The table lists Young's modulus, elastic constant C12, elastic constant C11 and elastic constant C33 for 16 crystals of space group P-4m2, calculated at the PET-OMat-S level with UPET 0.3.1.

| crystal | Young's modulus (GPa) | C12 (GPa) | C11 (GPa) | C33 (GPa) |
|---|---|---|---|---|
| LuMgIn3Tl3 | 30 | 33.1 | 58.34 | 53.7 |
| Cd2TeSe | 38 | 21.9 | 63.56 | 50.2 |
| Mg4TeSeS2 | 39 | 26.7 | 70.22 | 53.4 |
| SiGeSn2 | 76 | 15.9 | 94.60 | 76.2 |
| BeCuS2 | 81 | 46.9 | 124.93 | 138.6 |
| La2O3 | 117 | 68.9 | 154.32 | 166.9 |
| Cu3Ag3N2 | 64 | 43.1 | 185.62 | 164.7 |
| MnAl2ReGe2 | 146 | 65.1 | 191.86 | 255.8 |
| NiPd2IrGe2 | 113 | 132.3 | 196.87 | 295.7 |
| Ga2AsN | 139 | 22.2 | 198.28 | 144.4 |
| Zr8N5 | 212 | 119.2 | 305.86 | 247.5 |
| TaSiC2 | 156 | 83.5 | 310.95 | 311.7 |
| In2Co3Ni3C2 | 177 | 137.1 | 322.39 | 322.8 |
| Sc2Fe3Ru3C2 | 248 | 86.0 | 342.27 | 334.6 |
| ScAl5N6 | 243 | 45.6 | 352.40 | 271.4 |
| Mn4Co2SiGe | 260 | 85.2 | 353.61 | 286.2 |

Extremes of elastic constant C12: In2Co3Ni3C2 at 137.1 GPa and SiGeSn2 at 15.9 GPa. Crystals with a higher elastic constant C33 mostly have a higher elastic constant C12 as well.

Counter to this, the elastic constant C12 of TaSiC2 (83.5 GPa) is lower than that of Zr8N5 (119.2 GPa), although TaSiC2 has the higher elastic constant C33 (311.7 GPa against 247.5 GPa). The 3 crystals that contain carbon have a mean elastic constant C12 of 102.2 GPa, against 55.9 GPa for the rest.